**Calculated volume per atom, density and minimum direct gap of crystals of space group Amm2 that contain tin**

We calculate the volume per atom, density and minimum direct gap of 6 crystals of space group Amm2 that contain tin with LAK in VASP 6.6.1, and the following table reports the results. The calculations do not produce the mean atomic mass. We obtain it from the formula.

```
crystal    volume per atom (Å³)  mean atomic mass (u)  density (g/cm³)  minimum direct gap (eV)
Si7Sn                    22.203                    39             2.95                      0.8
SnPbO3                   13.999                    75             8.87                      3.2
Ba2TiSnO6                13.934                    54             6.40                      3.3
HfTiSn2O6                13.887                    56             6.69                      2.3
GeSnO3                   13.558                    48             5.86                      3.4
KYSn2O6                  13.357                    46             5.74                      3.3
```

The table shows a general tendency for the volume per atom to drop as the minimum direct gap grows. Compare SnPbO3 with HfTiSn2O6. The minimum direct gap of SnPbO3 is larger (3.2 eV against 2.3 eV), while its volume per atom is larger (13.999 Å³ against 13.887 Å³). For the volume per atom, Si7Sn marks the upper end of the table at 22.203 Å³, and KYSn2O6 marks the lower end at 13.357 Å³.